The table below gives the effective hole masses of 9 crystals of space group Pm that contain oxygen, calculated with r2SCAN in GPAW 26.7.0. Unlike the other values, the mean atomic mass is fixed by the formula and was not calculated.

| crystal | mean atomic mass (u) | hole mass (mₑ) |
|---|---|---|
| Hf2TiPb3O9 | 78.03 | 0.590 |
| ZrSiGe2O8 | 32.71 | 1.595 |
| MgZn3Cd4O8 | 49.88 | 0.463 |
| ZrSi4Sn3S2O14 | 35.33 | 1.275 |
| Mg2ZnCd5O8 | 50.25 | 0.540 |
| Sr2CaMgC4O12 | 23.98 | 2.881 |
| SiGe2SnO8 | 35.00 | 1.384 |
| TaNb2SbO10 | 46.32 | 1.776 |
| ZrHfSnPb3O9 | 76.93 | 0.785 |

At 2.881 mₑ, the effective hole mass of Sr2CaMgC4O12 is the largest in the table. The effective hole mass of MgZn3Cd4O8, at 0.463 mₑ, is the smallest. There is a general tendency for a higher mean atomic mass to be accompanied by a smaller effective hole mass. One departure from the tendency involves Hf2TiPb3O9 and MgZn3Cd4O8. Although Hf2TiPb3O9 has the higher mean atomic mass of the two, at 78.03 u against 49.88 u, its effective hole mass of 0.590 mₑ is larger than the 0.463 mₑ of MgZn3Cd4O8.